## Calculated band gap, work function and mean nearest-neighbour distance for films that contain selenium

The following data cover 9 films that contain selenium. For each, the table gives the band gap, work function and mean nearest-neighbour distance, calculated with PBEsol in VASP 6.6.1.

| crystal | crystal structure | film | band gap (eV) | work function (eV) | mean nearest-neighbour distance (Å) |
|---|---|---|---|---|---|
| LaSe(110) | rock salt | 8.5 Å | 0.0 | 2.56 | 2.945 |
| CdSe(110) | rock salt | 16.0 Å | 0.0 | 5.03 | 2.730 |
| KTiSe2(11-20) | R3m | 5.6 Å | 0.0 | 3.24 | 2.663 |
| NiSe(10-10) | NiAs type | 15.8 Å | 0.0 | 5.08 | 2.437 |
| Pd7Se2(010) | P2_1/c | 5.3 Å | 0.0 | 4.76 | 2.417 |
| MgCuSe2(100) | Pmn2_1 | 8.0 Å | 0.0 | 5.83 | 2.377 |
| Ru2SnSeS2(010) | Pc | 18.1 Å | 0.0 | 4.37 | 2.345 |
| CuBiSeO(100) | P4/nmm | 5.8 Å | 0.0 | 4.05 | 2.299 |
| Ta2Se2O3(010) | – | 13 Å, Se at the surface | 0.0 | 4.40 | 2.108 |

The work function does not follow the mean nearest-neighbour distance in any clear way across the crystals listed. Although the mean nearest-neighbour distance of MgCuSe2(100) (2.377 Å) is close to that of Ru2SnSeS2(010) (2.345 Å), their work functions are well apart, at 5.83 eV and 4.37 eV. Of the crystals listed, LaSe(110) has the largest mean nearest-neighbour distance, at 2.945 Å, and Ta2Se2O3(010) has the smallest mean nearest-neighbour distance, at 2.108 Å.